Computed work function and maximum atomic spin moment of sheets that contain iron

We run VASP with PBEsol on 11 sheets that contain iron and report their calculated work function and maximum atomic spin moment in the table.

| crystal | work function (eV) | max. spin moment of an atom (μB) |
|---|---|---|
| Cd2FeO6 | 7.842 | 2.236 |
| Mn2FeO6 | 7.205 | 2.750 |
| FeRuCl6 | 6.107 | 3.649 |
| FeNi2Cl6 | 5.520 | 3.546 |
| MnFeCl4 | 5.471 | 4.398 |
| MnFeBr4 | 5.253 | 4.372 |
| CdFeBr4 | 5.229 | 3.458 |
| MnFeI4 | 5.024 | 4.304 |
| Mg2Fe2I5BrCl2 | 4.995 | 3.391 |
| FeI2 | 4.867 | 3.358 |
| CrFeBr4 | 4.598 | 3.336 |

The work function ranges from 4.598 eV for CrFeBr4 to 7.842 eV for Cd2FeO6. The maximum atomic spin moment does not follow the work function in any clear way here. Compare MnFeI4 and Mg2Fe2I5BrCl2: the work function is almost equal (5.024 eV, 4.995 eV), whereas the maximum atomic spin moment differs clearly (4.304 μB, 3.391 μB).